### Sheets that contain sulfur, with ionisation energy and band gap

Listed: ionisation energy and band gap of 17 sheets that contain sulfur, computed with HSE06 in VASP. Prior to these calculations, all structures had been relaxed with LDA.

\begin{tabular}{lrr}
\hline
crystal & ionisation energy (eV) & band gap (eV) \\
\hline
Ge4Se3S & 4.45 & 1.4 \\
Pb2SeS & 4.54 & 1.8 \\
GePbS2 & 4.61 & 2.0 \\
PbS & 4.68 & 2.3 \\
SnS & 4.99 & 1.5 \\
MnSnP2Se4S2 & 5.56 & 1.8 \\
TaVGeS6 & 5.75 & 0.4 \\
TiS2 & 5.91 & 0.5 \\
MnSnP2S6 & 5.91 & 2.2 \\
Hf3Se5S & 5.98 & 1.2 \\
ZrSnSe2S2 & 6.18 & 0.0 \\
TaVPbS6 & 6.43 & 1.1 \\
ZrHfSeS3 & 6.43 & 1.4 \\
Sn2Se3S & 6.57 & 1.5 \\
Hf4SeS7 & 6.69 & 1.8 \\
CrSBr & 6.83 & 2.0 \\
GaSBr & 6.85 & 2.4 \\
\hline
\end{tabular}

At 6.85 eV, the ionisation energy of GaSBr is the highest in the table. The lowest is that of Ge4Se3S, at 4.45 eV. Knowing the band gap of a crystal here says little about its ionisation energy. The mean ionisation energy is 4.94 eV for the 3 crystals that contain germanium and 5.97 eV for all others.